Each row of the table is one of 9 point defects in crystals that contain oxygen, with its defect formation energy, outward shift of the neighbours and maximum shift of a host atom as obtained from PBE calculations in VASP 6.6.1.

```json
[
  {"crystal": "MgNiO2", "crystal structure": "R-3m", "defect": "Ni vacancy, cell of 27 atoms", "defect formation energy (eV)": 1.4, "mean outward shift of neighbours (Å)": 0.143, "max. shift of a host atom (Å)": 0.163},
  {"crystal": "PbSb2O6", "crystal structure": "P-31m", "defect": "O vacancy, cell of 26 atoms", "defect formation energy (eV)": 3.2, "mean outward shift of neighbours (Å)": -0.043, "max. shift of a host atom (Å)": 0.262},
  {"crystal": "Mg3Zn4CdO8", "crystal structure": "Pm", "defect": "O vacancy (site 4 of 6), cell of 31 atoms", "defect formation energy (eV)": 3.5, "mean outward shift of neighbours (Å)": -0.151, "max. shift of a host atom (Å)": 0.444},
  {"crystal": "HfSnO4", "crystal structure": "Cmmm", "defect": "O vacancy (next to 1 Hf and 2 Sn), +1.6% biaxial strain in the (100) plane, cell of 23 atoms", "defect formation energy (eV)": 4.2, "mean outward shift of neighbours (Å)": -0.012, "max. shift of a host atom (Å)": 0.164},
  {"crystal": "BaSrHf2O6", "crystal structure": "P4/mmm", "defect": "O vacancy (site 1 of 2), cell of 29 atoms", "defect formation energy (eV)": 6.5, "mean outward shift of neighbours (Å)": 0.007, "max. shift of a host atom (Å)": 0.203},
  {"crystal": "TiVO4", "crystal structure": "Cmmm", "defect": "Ti vacancy, cell of 23 atoms", "defect formation energy (eV)": 7.7, "mean outward shift of neighbours (Å)": 0.191, "max. shift of a host atom (Å)": 0.256},
  {"crystal": "MgZnCdO3", "crystal structure": "P3m1", "defect": "Mg vacancy, cell of 23 atoms", "defect formation energy (eV)": 8.0, "mean outward shift of neighbours (Å)": 0.257, "max. shift of a host atom (Å)": 0.315},
  {"crystal": "Zn2SnO4", "crystal structure": "spinel", "defect": "Sn vacancy, cell of 27 atoms", "defect formation energy (eV)": 8.3, "mean outward shift of neighbours (Å)": 0.240, "max. shift of a host atom (Å)": 0.247},
  {"crystal": "Sc2AlInO6", "crystal structure": "R3", "defect": "Sc vacancy (site 2 of 2), cell of 39 atoms", "defect formation energy (eV)": 12.4, "mean outward shift of neighbours (Å)": 0.179, "max. shift of a host atom (Å)": 0.320}
]
```

The two ends of the defect formation energy column are the Sc vacancy in Sc2AlInO6, whose value of 12.4 eV is the highest, and the Ni vacancy in MgNiO2, whose value of 1.4 eV is the lowest. Across most of the table, the crystals with a higher defect formation energy are also the ones with a larger outward shift of the neighbours. This does not hold for the O vacancy in Mg3Zn4CdO8 and the Ni vacancy in MgNiO2. Although the O vacancy in Mg3Zn4CdO8 has the higher defect formation energy of the two (3.5 eV against 1.4 eV), its outward shift of the neighbours is smaller, at −0.151 Å against 0.143 Å. A further exception concerns the Sc vacancy in Sc2AlInO6 and the Mg vacancy in MgZnCdO3. The Sc vacancy in Sc2AlInO6 has the higher defect formation energy of the two (12.4 eV against 8.0 eV), yet its outward shift of the neighbours of 0.179 Å is smaller than the 0.257 Å of the Mg vacancy in MgZnCdO3. All defects considered here are neutral. Their energies refer to atoms exchanged with the pure elements.